For 12 single layers that contain selenium, the electron affinity and ionisation energy given below were calculated at the r2SCAN+rVV10 level using VASP. Prior to these calculations, all structures were relaxed using PBEsol.

<table>
<tr><th>crystal</th><th>electron affinity (eV)</th><th>ionisation energy (eV)</th></tr>
<tr><td>In2Se3</td><td>5.8</td><td>6.54</td></tr>
<tr><td>GeSe2</td><td>5.7</td><td>5.76</td></tr>
<tr><td>ZrSe2</td><td>5.2</td><td>5.86</td></tr>
<tr><td>SnSeS</td><td>5.2</td><td>6.43</td></tr>
<tr><td>BiSb3Se6</td><td>4.8</td><td>5.65</td></tr>
<tr><td>Bi2Sb4Se9</td><td>4.8</td><td>5.65</td></tr>
<tr><td>Sb2Se3</td><td>4.8</td><td>5.56</td></tr>
<tr><td>HfPtSe4</td><td>4.6</td><td>5.45</td></tr>
<tr><td>CdSe</td><td>4.5</td><td>5.29</td></tr>
<tr><td>GaIn5Se6</td><td>4.5</td><td>6.07</td></tr>
<tr><td>TaNbSe2S2I4</td><td>3.7</td><td>5.30</td></tr>
<tr><td>PbSe</td><td>3.0</td><td>4.52</td></tr>
</table>

Among the crystals listed, In2Se3 has the largest electron affinity (5.8 eV) and PbSe the smallest (3.0 eV). In general, the electron affinity is larger where the ionisation energy is higher, although the trend is not strict. The tendency does not hold for GaIn5Se6 and BiSb3Se6. Although GaIn5Se6 has a higher ionisation energy (6.07 eV, against 5.65 eV for BiSb3Se6), its electron affinity of 4.5 eV is smaller than the 4.8 eV of BiSb3Se6.